Below are the density of states near the Fermi level and maximum shift of a host atom of 15 boron interstitials. Each value comes from a PBEsol calculation carried out in the unnamed plane-wave code.

```
crystal,crystal structure,defect,DOS within 0.4 eV of the Fermi level (states/eV per atom),max. shift of a host atom (Å)
TiCo2NiSi5,Imm2,"B interstitial, cell of 37 atoms",0.37,2.7
W2MoN3,P-6m2,"B interstitial, +2% biaxial strain in the (0001) plane, cell of 25 atoms",0.39,1.6
PdTe2,CdI2 type,"B interstitial, cell of 28 atoms",0.48,1.6
Hf2Ta3NbN6,P-6m2,"B interstitial, cell of 49 atoms",0.28,1.5
ThRu2B2,Fddd,"B interstitial, cell of 31 atoms",0.41,0.9
W3Mo2N5,Cm,"B interstitial, cell of 31 atoms",0.40,0.8
AlNi,CsCl type,"B interstitial, cell of 33 atoms",0.40,0.4
CuIr,R-3m,"B interstitial, cell of 33 atoms",0.87,0.4
ThNi2,cubic Laves,"B interstitial, cell of 25 atoms",0.92,0.4
HfTiMo2Si4,C2/m,"B interstitial, cell of 33 atoms",0.42,0.3
Zr5Al2C3,R-3m,"B interstitial, cell of 31 atoms",0.30,0.2
YNi2B2C,I4/mmm,"B interstitial, cell of 31 atoms",0.41,0.2
AgAu2Pt3,Amm2,"B interstitial, cell of 37 atoms",0.47,0.1
WMoB,P3m1,"B interstitial, cell of 28 atoms",0.42,0.1
TaN,WC type,"B interstitial, −2.4% biaxial strain in the (0001) plane, cell of 37 atoms",0.20,0.1
```

Knowing the maximum shift of a host atom of one of these crystals tells us little about its density of states near the Fermi level.